The data set covers 10 crystals that contain lithium. For each crystal it gives band gap and formation energy, calculated with LDA using VASP.

<table>
<tr><th>crystal</th><th>band gap (eV)</th><th>formation energy (eV/atom)</th></tr>
<tr><td>LiCdNi4Au2 (Pmmm)</td><td>0.00</td><td>0.08</td></tr>
<tr><td>Li4HgRh2Si (R3m)</td><td>0.00</td><td>-0.45</td></tr>
<tr><td>Li5MoP2N (P4/mmm)</td><td>0.00</td><td>-0.60</td></tr>
<tr><td>LiCoIrSi (F-43m)</td><td>0.00</td><td>-0.63</td></tr>
<tr><td>Li2NbOsS6 (R3)</td><td>0.00</td><td>-0.78</td></tr>
<tr><td>Li5ScTeN2 (P4/mmm)</td><td>0.00</td><td>-0.89</td></tr>
<tr><td>LiY3Se2S3 (P-62m)</td><td>2.01</td><td>-1.50</td></tr>
<tr><td>Li2Ge2O5 (Ccc2)</td><td>3.44</td><td>-2.16</td></tr>
<tr><td>Li2TaVO6 (R3)</td><td>2.37</td><td>-2.84</td></tr>
<tr><td>LiAlO2 (P6_3/mmc)</td><td>4.07</td><td>-2.89</td></tr>
</table>

The band gaps mostly run against the formation energies. A crystal with a higher formation energy usually has a smaller band gap. Li2Ge2O5 and Li2TaVO6 are one exception to this. The formation energy of Li2Ge2O5 is higher (-2.16 eV/atom against -2.84 eV/atom). Its band gap is larger (3.44 eV against 2.37 eV). Compare Li2TaVO6 with LiAlO2. Their formation energies nearly match, at -2.84 eV/atom and -2.89 eV/atom. Their band gaps do not, at 2.37 eV and 4.07 eV. The formation energy ranges from -2.89 eV/atom for LiAlO2 to 0.08 eV/atom for LiCdNi4Au2. The 3 crystals that contain oxygen have a mean formation energy of -2.63 eV/atom. The others have a mean of -0.68 eV/atom.